Listed below are 8 crystals that contain nitrogen with their elastic constant C13 and Poisson's ratio, as obtained from r2SCAN calculations in the unnamed plane-wave code.

```
crystal,C13 (GPa),Poisson's ratio
AlIn3Sb3N (P3m1),34.14,0.3740
Al5GaAs3N3 (P3m1),70.56,0.2888
Ga2InN3 (P-3m1),93.72,0.2580
YScInN3 (P3m1),93.41,0.2539
LaMgBN (P4/nmm),37.97,0.2501
TiV2MoN4 (P3m1),173.77,0.2260
TaNb2N3 (R32),142.06,0.2156
Ti4CN3 (P4/mmm),130.93,0.2089
```

Of all entries, AlIn3Sb3N has the highest Poisson's ratio, 0.3740, and Ti4CN3 the lowest Poisson's ratio, 0.2089. Where the Poisson's ratio is higher, the elastic constant C13 is mostly lower. An exception is Ga2InN3: its Poisson's ratio is higher than that of LaMgBN (0.2580 against 0.2501), but its elastic constant C13 is higher (93.72 GPa against 37.97 GPa). For the 3 entries that contain indium, the mean Poisson's ratio is 0.2953, compared with 0.2379 for all other entries.